**Refractive index, mean nearest-neighbour distance and birefringence of crystals of three elements**

The table lists refractive index, mean nearest-neighbour distance and birefringence for 10 crystals of three elements, calculated with PBEsol in VASP 6.6.1. The column of mean atomic mass was taken from the formulas, not computed.

| crystal | structure | long-wavelength refractive index | mean nearest-neighbour distance (Å) | mean atomic mass (u) | birefringence, extraordinary less ordinary index |
|---|---|---|---|---|---|
| ZnBe2N2 | P-3m1 | 2.456 | 1.85 | 22 | 0.25 |
| YAl3O6 | R3 | 1.938 | 1.91 | 27 | -0.04 |
| TiZnN2 | I-42d | 2.858 | 1.95 | 35 | 0.10 |
| SiSnC2 | P-4m2 | 2.916 | 1.98 | 43 | 0.04 |
| KSbF6 | Fm-3m | 1.290 | 2.00 | 34 | 0.00 |
| Na8SeO3 | Pm-3m | 1.915 | 2.52 | 26 | 0.00 |
| SrMgSe2 | R-3m | 2.480 | 2.86 | 67 | 0.03 |
| Na4IBr3 | Pm-3m | 1.752 | 3.03 | 57 | 0.00 |
| K5Na3S4 | P-43m | 1.830 | 3.04 | 33 | 0.00 |
| K4Br3Cl | Pm-3m | 1.598 | 3.24 | 54 | 0.00 |

Crystals with a higher refractive index mostly have a higher birefringence as well. Compare YAl3O6 with KSbF6: refractive index 1.938 and 1.290, birefringence -0.04 and 0.00. Here the higher refractive index comes with the lower birefringence. SiSnC2 is another exception. Its refractive index is higher than that of ZnBe2N2 (2.916 against 2.456), yet its birefringence is lower than that of ZnBe2N2 (0.04 against 0.25). Of all entries, ZnBe2N2 reaches the highest birefringence (0.25), while YAl3O6 has the lowest (-0.04). ZnBe2N2 and SrMgSe2 have nearly the same refractive index, 2.456 and 2.480, but clearly different birefringences, 0.25 and 0.03.